### Table of Debye temperature and shear modulus for crystals that contain oxygen

The table below lists the Debye temperature and shear modulus of 9 crystals that contain oxygen, all calculated with r2SCAN in VASP.

| crystal | elastic Debye temperature (K) | shear modulus (GPa) |
|---|---|---|
| Ba3PbO (Pm-3m) | 211.54 | 27.1 |
| Cd2SnO4 (Imma) | 341.17 | 41.4 |
| BaPbO3 (Imma) | 299.63 | 41.7 |
| Ca3GeO (Pm-3m) | 485.76 | 55.3 |
| EuO (rock salt) | 353.29 | 63.2 |
| TaNbIn2O8 (P2) | 460.80 | 72.5 |
| YScO3 (P6_3/mmc) | 573.62 | 75.3 |
| Sc2O3 (Pnma) | 674.68 | 86.5 |
| BaSrHf2O6 (P4/mmm) | 507.63 | 110.0 |

Broadly speaking, crystals whose Debye temperature is higher mostly have a higher shear modulus too. This does not hold for Cd2SnO4 and BaPbO3. The Debye temperature of Cd2SnO4 is higher (341.17 K against 299.63 K), but its shear modulus of 41.4 GPa is lower than the 41.7 GPa of BaPbO3. Sc2O3 has the highest Debye temperature in the table, at 674.68 K, while Ba3PbO has the lowest Debye temperature, at 211.54 K.